Each row of the table is one of 11 crystals of space group R-3. The columns hold volume per atom, effective hole mass and density, and these were computed in VASP 6.6.1 with r2SCAN.

```
crystal    volume per atom (Å³)  hole mass (mₑ)  density (g/cm³)
Li2MgC2O6                  9.01           3.995            2.652
LuScB2S6                  20.08           0.619            3.588
LaScB2O6                  11.84           1.882            4.227
CaHgC2O6                  12.36           1.885            4.845
AlInSe3                   23.08           0.554            5.450
MgSnO3                    11.28           1.812            5.623
VAgO3                     11.87           1.970            5.787
LaNbSn2O6                 15.31           0.690            6.131
La2YAlO6                  13.04           1.459            6.236
LiBiO3                    12.36           2.745            7.092
TaNbAg2O6                 12.14           1.762            8.011
```

The effective hole mass and the volume per atom tend to move in opposite directions. A crystal with a larger effective hole mass usually has a smaller volume per atom. The tendency does not hold everywhere. Take LiBiO3 and MgSnO3. The effective hole mass of LiBiO3 is 2.745 mₑ and that of MgSnO3 is 1.812 mₑ, so LiBiO3 has the larger effective hole mass. Even so, the volume per atom of LiBiO3 is larger than that of MgSnO3, 12.36 Å³ compared with 11.28 Å³.